Calculations with PET-MAD-S 1.6 in UPET 0.3.1 gave distance to the site's neighbours and change in volume per atom for 21 point defects in crystals that contain tin, as tabulated below.

```
crystal     crystal structure                      defect  mean distance to neighbours (Å)  change in volume (%)
La6SnPb                P4/mmm                    16.7% Ca                             3.56                 -1.51
Cs2SnCl6                Fm-3m                    12.5% Ba                             3.50                 -2.80
SnPb2TeSe2               Immm  Ga-doped, cell of 30 atoms                             3.08                 -0.02
Mg2Sn            antifluorite  Bi-doped, cell of 24 atoms                             3.04                  1.31
MgRuSn4                I4/mcm  Zn-doped, cell of 24 atoms                             2.93                 -0.76
Cu3Au3Sn2                Amm2                    8.33% Ag                             2.91                 -0.24
CuAuSn2                 P-3m1                    11.1% Hg                             2.87                  0.87
SnAs                rock salt   P-doped, cell of 32 atoms                             2.83                 -0.64
SiGe2Sn3                 P3m1  Bi-doped, cell of 24 atoms                             2.82                  1.52
Cd2Sn2AsP3                 C2                    8.33% Se                             2.74                  1.22
GeSn                     P3m1                      25% Sc                             2.70                 -0.20
Si3Ge2Sn                 P3m1                    16.7% Pb                             2.64                  0.58
Cu2ZnSnS4                 I-4                    12.5% Cl                             2.63                  3.03
Si4Ge7Sn                 P3m1                       25% P                             2.51                 -0.39
Cu2ZnSnSe4              I-42m                      25% Pt                             2.48                  1.47
Si4Ge5Sn                I-4m2  Al-doped, cell of 30 atoms                             2.46                  0.65
Si5GeSn2                 P3m1  Al-doped, cell of 32 atoms                             2.46                  0.49
SiGe2Sn                 P-4m2  Ga-doped, cell of 32 atoms                             2.45                 -1.57
TiSn3Se4S4                 Cm   F-doped, cell of 24 atoms                             2.43                  0.57
Ge7SnC4                    Cm  Sb-doped, cell of 36 atoms                             2.28                  1.79
Ga4SnO8                  C2/m  Al-doped, cell of 26 atoms                             1.78                 -0.94
```

La6SnPb with 16.7% Ca has the largest distance to the site's neighbours, 3.56 Å, and Al-doped Ga4SnO8 the smallest, 1.78 Å. The data show no consistent pattern between distance to the site's neighbours and change in volume per atom. With almost equal distance to the site's neighbours (2.48 Å, 2.45 Å), Cu2ZnSnSe4 with 25% Pt and Ga-doped SiGe2Sn still differ in change in volume per atom, at 1.47 % and -1.57 %.